The table lists distance to the site's neighbours and maximum gap near the Fermi level for 14 point defects in crystals that contain phosphorus, calculated with PBEsol in VASP.

```
crystal     crystal structure                                             defect  mean distance to neighbours (Å)  max. gap near the Fermi level (eV)
Li4Zn4As3P              P-43m                         In-doped, cell of 24 atoms                           2.6609                                0.55
Al2Ga2AsP3               Fmm2                         Sn-doped, cell of 32 atoms                           2.5602                                1.21
AlGa2In3P6               P3m1                                           5.56% Ge                           2.5562                                0.26
Ga7As3P4                   R3                         In-doped, cell of 28 atoms                           2.5474                                1.07
Al2GaAsP2                Imm2                         Mg-doped, cell of 30 atoms                           2.5247                                1.19
AlGa2P3                 I-4m2                                             25% Mg                           2.4951                                1.39
Ga2In3AsP4                R3m                                           8.33% Si                           2.4712                                0.52
Al5GaAs3P3               P3m1                          S-doped, cell of 36 atoms                           2.4422                                0.89
Al5AsP4                 I-4m2                         Ge-doped, cell of 30 atoms                           2.4411                                1.10
AlGa2In2P5                R3m                         Ti-doped, cell of 30 atoms                           2.3842                                0.45
AlGa3P4                 P-42m  16.7% Si, +2.4% biaxial strain in the (001) plane                           2.3255                                0.88
AlGa2InP4               P-42m                         Si-doped, cell of 32 atoms                           2.2892                                1.25
LiAgP2S6                   C2                                           16.7% As                           2.2043                                0.52
InPS4                     I-4                         Si-doped, cell of 30 atoms                           2.1554                                2.08
```

The distance to the site's neighbours ranges from 2.1554 Å for Si-doped InPS4 to 2.6609 Å for In-doped Li4Zn4As3P. The maximum gap near the Fermi level and the distance to the site's neighbours show no clear relation in this table. Separating the 7 crystals that contain arsenic gives a mean distance to the site's neighbours of 2.5211 Å for them and 2.3443 Å for the rest.